**Calculated ionisation energy and band gap of films that contain sulfur**

Using VASP at the HSE03 level, we obtain the ionisation energy and band gap for 13 films that contain sulfur. The table below summarizes them. The crystal structures used here come from an earlier relaxation with PBEsol.

```
crystal           crystal structure    film  ionisation energy (eV)  band gap (eV)
Na2SO4(010)                    Fddd   9.8 Å                    7.72           5.86
Be3CdSeS3(11-20)                R3m   3.6 Å                    6.97           4.08
LiAlS2(11-20)                  P3m1   5.6 Å                    6.92           3.74
CdZnS2(11-20)                  P3m1   7.9 Å                    6.67           3.09
CdPbSeS(11-20)                  R3m   6.1 Å                    5.53           2.56
Zn5TeSe2S2(100)                Imm2   6.0 Å                    5.57           2.07
ThS2(001)                      Pnma  17.1 Å                    5.40           1.94
NaCrS2(11-20)                 P-3m1   7.0 Å                    5.11           1.24
Pb3SeS2(10-10)                P-3m1  14.6 Å                    4.98           1.11
SnS(010)                       Pnma   6.0 Å                    5.11           0.94
Ge2SnSe2S(11-20)               P3m1   5.9 Å                    4.63           0.64
Pb2TeS(110)                  P4/mmm   9.4 Å                    4.40           0.51
Pb4SeS3(11-20)                 R-3m  10.5 Å                    4.54           0.33
```

The ionisation energy spans a range from 4.40 eV for Pb2TeS(110) to 7.72 eV for Na2SO4(010). On the whole, the ionisation energy grows with the band gap, although the trend admits exceptions. CdPbSeS(11-20) and Zn5TeSe2S2(100) depart from the trend. With a band gap of 2.56 eV, CdPbSeS(11-20) exceeds Zn5TeSe2S2(100) (2.07 eV), yet the ionisation energy of CdPbSeS(11-20), 5.53 eV, is lower than that of Zn5TeSe2S2(100), 5.57 eV. If we separate the 4 crystals that contain lead from the rest, their mean ionisation energy is 4.86 eV, against 6.01 eV for the remainder.